## On the minimum direct gap and effective hole mass of crystals that contain molybdenum

PBE calculations in SIESTA 5.4.2 give the minimum direct gap and effective hole mass shown below for 8 crystals that contain molybdenum. The geometries come from an earlier PBE+D3(BJ) relaxation. Unlike the other columns, the mean atomic mass follows from the formula alone.

```
crystal            minimum direct gap (eV)  mean atomic mass (u)  hole mass (mₑ)
W3MoS8 (Imm2)                          1.6                 75.33             0.6
W2Mo2SeS7 (Cm)                         1.4                 71.91             0.7
WMo3S8 (P-6m2)                         1.6                 60.68             0.7
W2MoSe2S4 (Cm)                         1.4                 83.31             0.7
WMoSe2S2 (P-6m2)                       1.3                 83.64             0.7
WMoSe2S2 (Pm)                          1.5                 83.64             0.8
WMoTe2Se2 (P-6m2)                      0.8                115.49             0.8
W3MoSe8 (Pmm2)                         1.2                106.60             0.8
```

Crystals whose minimum direct gap is larger tend to have a lower mean atomic mass. One case against the tendency is WMoSe2S2 (Pm) versus W2Mo2SeS7: minimum direct gap 1.5 eV against 1.4 eV, but mean atomic mass 83.64 u against 71.91 u, so the mean atomic mass of WMoSe2S2 (Pm) is higher.